**Films that contain potassium: surface energy and work function**

Below are the surface energy and work function of 10 films that contain potassium. The values come from PBE calculations done in GPAW, not from measurement.

```
crystal       crystal structure    film  surface energy (J/m²)  work function (eV)
K2PbPCl(100)               Cmmm   6.5 Å                   0.01                2.69
KCO2(010)                  Pbam   5.5 Å                   1.35                3.72
KZn2Ga2(100)             P4/nmm   4.4 Å                   0.41                2.86
KAu2(10-10)            P6_3/mmc   5.0 Å                   0.35                3.23
K2CuAs(010)                Cmcm   7.6 Å                   0.41                1.75
KMnS2(001)                 C2/c  12.2 Å                   0.54                4.56
KIn4(100)                I4/mmm   9.9 Å                   0.39                3.49
KAg3Se2(100)               C2/m  15.1 Å                   0.42                4.07
K3P(10-10)             P6_3/mmc   9.9 Å                   0.37                1.97
KLaAl8(010)                C2/m   4.4 Å                   0.83                3.65
```

As a rule, the work function tends to be larger where the surface energy is higher. An example that does not fit is K2CuAs(010), whose surface energy (0.41 J/m²) is higher than that of KAu2(10-10) (0.35 J/m²), although its work function (1.75 eV) is smaller than that of KAu2(10-10) (3.23 eV). At the top of the range in work function sits KMnS2(001) with 4.56 eV, and at the bottom K2CuAs(010) with 1.75 eV.